# Table of surface energy and mean nearest-neighbour distance for films that contain nitrogen

Calculations with MACE-MPA-0 in MACE provide the surface energy and mean nearest-neighbour distance of 7 films that contain nitrogen, which are given in the table below.

| crystal | crystal structure | film | surface energy (J/m²) | mean nearest-neighbour distance (Å) |
|---|---|---|---|---|
| BN(11-20) | wurtzite | 3.8 Å | 2.384 | 1.465 |
| NbVN2(11-20) | P3m1 | 9.2 Å | 1.158 | 1.900 |
| Al2PN(11-20) | P3m1 | 12.2 Å | 0.477 | 1.994 |
| Ti6NO2(11-20) | P-31m | 5.1 Å | 2.178 | 2.010 |
| HfTiN2(010) | Pmmn | 8.8 Å | 1.304 | 2.127 |
| LiYNCl(11-20) | R3m | 7.0 Å | 0.980 | 2.159 |
| ZrN(110) | rock salt | 8.1 Å | 2.404 | 2.216 |

Sorting the crystals by surface energy gives no recognizable order in the mean nearest-neighbour distance. Of the crystals listed, ZrN(110) has the highest surface energy, 2.404 J/m², and Al2PN(11-20) the lowest, 0.477 J/m². The surface energy of BN(11-20), 2.384 J/m², lies close to that of ZrN(110), 2.404 J/m². The mean nearest-neighbour distance, however, is 1.465 Å for BN(11-20) and 2.216 Å for ZrN(110).